### Calculated outward shift of the neighbours and maximum shift of a host atom: point defects in crystals that contain nitrogen

Calculations with PET-MAD-S 1.6 in UPET 0.3.1 gave outward shift of the neighbours and maximum shift of a host atom for 11 point defects in crystals that contain nitrogen. The table collects the results.

| crystal | crystal structure | defect | mean outward shift of neighbours (Å) | max. shift of a host atom (Å) |
|---|---|---|---|---|
| Ti3AlN4 | P3m1 | Al vacancy, cell of 31 atoms | 0.3 | 0.88 |
| ZrTiN | Cmmm | Ti vacancy, cell of 23 atoms | 0.1 | 0.21 |
| ZrTiN2 | R-3m | Zr-on-Ti antisite, cell of 28 atoms | 0.1 | 0.06 |
| ZrTiNbN3 | I4mm | N vacancy (next to 1 Nb, 4 Ti and 1 Zr), −1% biaxial strain in the (001) plane, cell of 29 atoms | 0.0 | 0.05 |
| Hf5CN4 | Immm | N vacancy (site 2 of 2), cell of 29 atoms | 0.0 | 0.04 |
| ZrHfN2 | P4/mmm | Zr-on-Hf antisite, cell of 32 atoms | 0.0 | 0.04 |
| TiN | rock salt | N vacancy, cell of 31 atoms | 0.0 | 0.03 |
| Ti2NbMoN4 | P-3m1 | Mo-on-Nb antisite, cell of 32 atoms | 0.0 | 0.03 |
| Nb2CN | Pmm2 | C-on-N antisite, cell of 32 atoms | 0.0 | 0.03 |
| TaW2MoN4 | P3m1 | Mo-on-W antisite (site 1 of 2), cell of 32 atoms | 0.0 | 0.02 |
| Ta3WN4 | P-6m2 | Ta-on-W antisite, cell of 32 atoms | 0.0 | 0.02 |

Where the outward shift of the neighbours is larger, the maximum shift of a host atom is usually larger too.